# Log entry, crystals that contain cadmium: band gap, mean nearest-neighbour distance and formation energy

We ran r2SCAN+D3(BJ)-ATM calculations in the unnamed code on 14 crystals that contain cadmium and collected their band gap, mean nearest-neighbour distance and formation energy in the table below.

```
crystal       structure  band gap (eV)  mean nearest-neighbour distance (Å)  formation energy (eV/atom)
AlInCdO4            R3m          1.582                                1.990                     -2.1469
Mg2Zn2CdO5         Imm2          1.335                                1.990                     -2.0217
Mg2Zn3CdO6         P31m          1.752                                1.974                     -1.9788
Mg2Zn3CdO6           Cm          1.614                                1.973                     -1.9587
MgZn3Cd2O6           Cm          0.993                                1.990                     -1.6549
MgZn2Cd3O6         P31m          0.769                                2.013                     -1.5697
CaMg2ZnCd2S6         Cm          2.679                                2.438                     -1.3664
Mg2Zn2CdS5         Imm2          2.700                                2.396                     -1.2541
Mg2ZnCd2S5         Imm2          2.559                                2.430                     -1.2196
Mg3CdTe4          P-4m2          2.506                                2.790                     -0.9129
Zn3CdTe4          P-4m2          1.600                                2.664                     -0.5320
MgCdSi2P4           I-4          1.701                                2.321                     -0.4074
In2Cd3Ag3          Fmmm          0.000                                3.021                      0.0052
CdH2           fluorite          0.000                                2.180                      0.5147
```

No crystal in the table has a mean nearest-neighbour distance above that of In2Cd3Ag3 (3.021 Å) or below that of Mg2Zn3CdO6 (Cm) (1.973 Å). Crystals with a larger mean nearest-neighbour distance tend to have a higher formation energy as well, though this is a tendency and not a strict rule. An exception to watch for is CaMg2ZnCd2S6. Its mean nearest-neighbour distance of 2.438 Å is above the 2.180 Å of CdH2, and still its formation energy (-1.3664 eV/atom) is lower than that of CdH2 (0.5147 eV/atom).